# Data for crystals of space group I2_12_12_1: band gap and formation energy

The following table contains calculated values of the band gap and formation energy for 12 crystals of space group I2_12_12_1. The calculations were carried out in VASP 6.6.1 with PBEsol. The mean atomic mass is determined by the formula alone and does not come from the calculations.

```
crystal    band gap (eV)  formation energy (eV/atom)  mean atomic mass (u)
MgZnSiO4           3.385                     −2.4860                 25.97
MgSiAsP            1.083                     −0.3459                 39.57
MgZnSeS            2.134                     −1.0085                 50.18
MgGeAsP            1.157                     −0.2586                 50.71
LaZrNO2            2.203                     −2.8985                 55.23
MgSnAsP            0.864                     −0.2789                 62.23
GaAgSeS            0.637                     −0.4629                 72.16
SiGePbC            0.000                      0.5815                 79.98
ZnSnSbP            0.000                     −0.0492                 84.21
InCuTeS            0.000                     −0.3244                 84.51
CdSnBiSb           0.000                      0.0590                140.47
ZnAlPdPt5          0.000                     −0.5097                146.77
```

The highest formation energy in the table is found for SiGePbC (0.5815 eV/atom), the lowest for LaZrNO2 (−2.8985 eV/atom). Crystals with a larger band gap mostly have a lower formation energy. This does not hold for MgGeAsP and ZnAlPdPt5. The band gap of MgGeAsP is larger (1.157 eV against 0.000 eV), but its formation energy is higher (−0.2586 eV/atom against −0.5097 eV/atom). Along MgSiAsP −0.3459 eV/atom, MgGeAsP −0.2586 eV/atom, MgSnAsP −0.2789 eV/atom, where only one element moves down its group, the formation energy does not follow a single direction.

Measured band gaps are usually larger than those calculated with PBEsol.